For 7 crystals of space group P4/mmm that contain sulfur, the lattice parameter a and density were calculated with PBEsol using GPAW and are given below.

```
crystal     a (Å)  density (g/cm³)
CdHgTeS    4.0421              8.3
BaCaW2S6   4.7186              5.9
MgHgS2     3.7861              6.2
RbLaTi2S6  4.7460              4.0
KBiS2      4.1823              5.2
BaHfSO2    4.2161              7.1
RbLaSn2S6  4.9078              4.4
```

RbLaSn2S6 shows the largest lattice parameter a in the table, 4.9078 Å, while MgHgS2 shows the smallest, 3.7861 Å. Crystals with a higher density mostly have a smaller lattice parameter a. CdHgTeS and MgHgS2 run against this tendency. The density is 8.3 g/cm³ for CdHgTeS and 6.2 g/cm³ for MgHgS2, but the lattice parameter a of CdHgTeS, 4.0421 Å, is larger than that of MgHgS2, 3.7861 Å.

Calculations of this kind cannot tell whether each of these crystals can be prepared, and some of them exist only on paper.